The table lists electron affinity, ionisation energy and band gap for 9 films that contain strontium, calculated with PBE+D3(BJ) in CP2K. The geometries come from an earlier relaxation with PBEsol.

| crystal | crystal structure | film | electron affinity (eV) | ionisation energy (eV) | band gap (eV) |
|---|---|---|---|---|---|
| SrCaF4(101) | P4/mmm | 12.9 Å | 1.16 | 7.833 | 6.7 |
| SrCa2F6(100) | I4/mmm | 3.9 Å | 1.14 | 7.177 | 6.0 |
| Sr4H7Br(001) | – | 14 Å, Br at the surface | 2.64 | 5.905 | 3.3 |
| Sr4H7Cl(001) | – | 14 Å, Cl at the surface | 2.47 | 5.724 | 3.3 |
| Sr4H7F(001) | – | 14 Å, F at the surface | 0.99 | 4.127 | 3.1 |
| SrH2(001) | – | 14 Å, H at the surface | 1.18 | 4.203 | 3.0 |
| Sr3As4(010) | Fdd2 | 4.4 Å | 2.30 | 3.403 | 1.1 |
| BaSrBiCl(110) | P4/mmm | 9.9 Å | 2.64 | 3.127 | 0.5 |
| Sr2Li2TeC(100) | Pmn2_1 | 8.2 Å | 2.01 | 2.315 | 0.3 |

The largest band gap belongs to SrCaF4(101) (6.7 eV), the smallest to Sr2Li2TeC(100) (0.3 eV). As band gap rises, ionisation energy mostly rises too.

Sr4H7F(001) and SrH2(001) break the pattern. The band gap of Sr4H7F(001) is larger (3.1 eV against 3.0 eV), but its ionisation energy is lower (4.127 eV against 4.203 eV). The 3 entries that contain fluorine average 5.3 eV in band gap, against 1.9 eV for all other entries.